Let us work through a set of 6 crystals of space group R-3m that contain bismuth. Their density, volume per atom, formation energy and band gap were calculated with the unnamed code at the r2SCAN level and are listed below.

```
crystal    density (g/cm³)  volume per atom (Å³)  formation energy (eV/atom)  band gap (eV)
NaBiTe2               6.13                  33.0                     -0.6481           1.41
KBiTe2                5.61                  37.2                     -0.7342           1.41
LiBiTe2               6.54                  29.9                     -0.6034           1.45
AgSnBi                8.19                  29.4                      0.0839           0.00
TlBiTe2               7.78                  35.7                     -0.3556           0.66
Th2Sn3Bi3            10.51                  28.6                     -0.3764           0.00
```

Now compare band gap with density. On the whole, the crystals with a larger band gap are the ones whose density is lower. A departure from this is found for LiBiTe2 and KBiTe2. Although the band gap of LiBiTe2 is larger (1.45 eV versus 1.41 eV), its density is higher (6.54 g/cm³ versus 5.61 g/cm³).